Calculated band gaps of crystals that contain gallium

This table gives the band gaps of 10 crystals that contain gallium. The values come from PBEsol0 calculations run in PySCF. A prior relaxation with PBEsol provided the structures for these calculations. The mean atomic mass was taken from the formula, not from the calculations.

\begin{tabular}{lrrr}
\hline
crystal & structure & band gap (eV) & mean atomic mass (u) \\
\hline
Al2GaN3 & P-3m1 & 4.7 & 28 \\
GaAlP2 & P3m1 & 2.8 & 40 \\
GaN & wurtzite & 3.7 & 42 \\
AlGa3As2P2 & P-4m2 & 2.6 & 56 \\
GaIn2N3 & P-3m1 & 1.9 & 57 \\
GaAlAs2 & P3m1 & 2.0 & 62 \\
GaInAsP & Pmn2\_1 & 1.8 & 73 \\
Al2Ga2Sb3As & Pm & 1.7 & 79 \\
GaAlSb2 & P3m1 & 1.3 & 85 \\
Ga2CdTe4 & I-4 & 2.3 & 109 \\
\hline
\end{tabular}

- Among these crystals, the band gap is largest for Al2GaN3 (4.7 eV). It is smallest for GaAlSb2 (1.3 eV).
- In most cases, the crystal with the higher mean atomic mass has the smaller band gap. Some pairs break this pattern.
- Ga2CdTe4 and GaInAsP form an exception. The mean atomic mass of Ga2CdTe4 is 109 u, against 73 u for GaInAsP. The band gap of Ga2CdTe4 is 2.3 eV, which is larger than the 1.8 eV of GaInAsP.